Calculated Poisson's ratio, minimum optical phonon frequency, mean nearest-neighbour distance and Young's modulus of crystals that contain platinum

The table below lists the Poisson's ratio, minimum optical phonon frequency, mean nearest-neighbour distance and Young's modulus of 6 crystals that contain platinum. All values were calculated with MACE-MPA-0 in MACE.

| crystal | structure | Poisson's ratio | min. optical phonon at Γ (cm⁻¹) | mean nearest-neighbour distance (Å) | Young's modulus (GPa) |
|---|---|---|---|---|---|
| NiPd2PtSi4 | P4mm | 0.337 | 70.54 | 2.42 | 164.74 |
| Fe3Co4Pt | Cmmm | 0.347 | 67.28 | 2.47 | 187.13 |
| HfPtGe | half-Heusler | 0.355 | 155.85 | 2.67 | 142.22 |
| Fe3Pt | Cu3Au type | 0.369 | 126.53 | 2.65 | 131.44 |
| V5Ni4Pt4Ge3 | Pm | 0.376 | 47.26 | 2.50 | 122.79 |
| Pt6SiGe2 | P-62m | 0.423 | 36.53 | 2.50 | 92.94 |

The highest Poisson's ratio in this set belongs to Pt6SiGe2 (0.423) and the lowest to NiPd2PtSi4 (0.337). In most pairs of crystals, the one with the higher Young's modulus has the lower Poisson's ratio. The Young's modulus of Fe3Co4Pt is higher than that of NiPd2PtSi4, 187.13 GPa compared with 164.74 GPa, and still its Poisson's ratio is higher: 0.347 for Fe3Co4Pt, 0.337 for NiPd2PtSi4. Averaged over the 3 crystals that contain germanium, the Poisson's ratio is 0.385, and over the remaining ones it is 0.351.